Results for point defects in crystals that contain sulfur: density of states near the Fermi level and distance to the site's neighbours

For 17 point defects in crystals that contain sulfur, the density of states near the Fermi level and distance to the site's neighbours were calculated with PBEsol using VASP 6.6.1, and the results are given below.

<table>
<tr><th>crystal</th><th>crystal structure</th><th>defect</th><th>DOS within 0.4 eV of the Fermi level (states/eV per atom)</th><th>mean distance to neighbours (Å)</th></tr>
<tr><td>Mg6SeSO4</td><td>P-3m1</td><td>Bi-doped, cell of 48 atoms</td><td>0.09</td><td>2.70</td></tr>
<tr><td>Cu2S</td><td>I4_1/amd</td><td>Cl-doped, +0.75% biaxial strain in the (001) plane, cell of 24 atoms</td><td>0.14</td><td>2.34</td></tr>
<tr><td>HfSnS4</td><td>–</td><td>12.5% Cl, sheet</td><td>0.16</td><td>2.73</td></tr>
<tr><td>HfSnSe2S2</td><td>–</td><td>25% Cl, sheet</td><td>0.18</td><td>2.75</td></tr>
<tr><td>Zr2CS</td><td>P6_3/mmc</td><td>Ti-doped, cell of 32 atoms</td><td>0.23</td><td>2.20</td></tr>
<tr><td>HfTeS</td><td>–</td><td>12.5% Br, sheet</td><td>0.26</td><td>2.78</td></tr>
<tr><td>InCuTeS</td><td>R3m</td><td>Ni-doped, cell of 28 atoms</td><td>0.30</td><td>2.36</td></tr>
<tr><td>Nb2CS2</td><td>–</td><td>25% P, sheet</td><td>0.38</td><td>2.55</td></tr>
<tr><td>ReSnTe2S2</td><td>Imm2</td><td>25% As</td><td>0.38</td><td>2.59</td></tr>
<tr><td>CuS</td><td>P6_3/mmc</td><td>5.56% Br</td><td>0.38</td><td>2.53</td></tr>
<tr><td>Ga3SbS4</td><td>I4/mmm</td><td>Mn-doped, cell of 32 atoms</td><td>0.41</td><td>2.50</td></tr>
<tr><td>ScS</td><td>Immm</td><td>12.5% Zr, −0.75% biaxial strain in the (110) plane</td><td>0.50</td><td>2.59</td></tr>
<tr><td>IrS2</td><td>Pa-3</td><td>25% Sb</td><td>0.52</td><td>2.69</td></tr>
<tr><td>InCo3BiS2</td><td>R-3m</td><td>Ge-doped, cell of 28 atoms</td><td>0.57</td><td>2.61</td></tr>
<tr><td>MnS</td><td>rock salt</td><td>6.25% Cr</td><td>0.61</td><td>2.43</td></tr>
<tr><td>NaCu4S4</td><td>P-3m1</td><td>25% Cl</td><td>0.69</td><td>2.61</td></tr>
<tr><td>NiS</td><td>NiAs type</td><td>5.56% Au</td><td>0.70</td><td>2.54</td></tr>
</table>

Of all entries, NiS with 5.56% Au has the highest density of states near the Fermi level, at 0.70 states/eV per atom, and Bi-doped Mg6SeSO4 the lowest, at 0.09 states/eV per atom. From these values, no systematic dependence of the distance to the site's neighbours on the density of states near the Fermi level can be identified. Of the crystals listed, 3 contain hafnium. Their mean density of states near the Fermi level is 0.20 states/eV per atom, against 0.42 states/eV per atom for the remaining entries.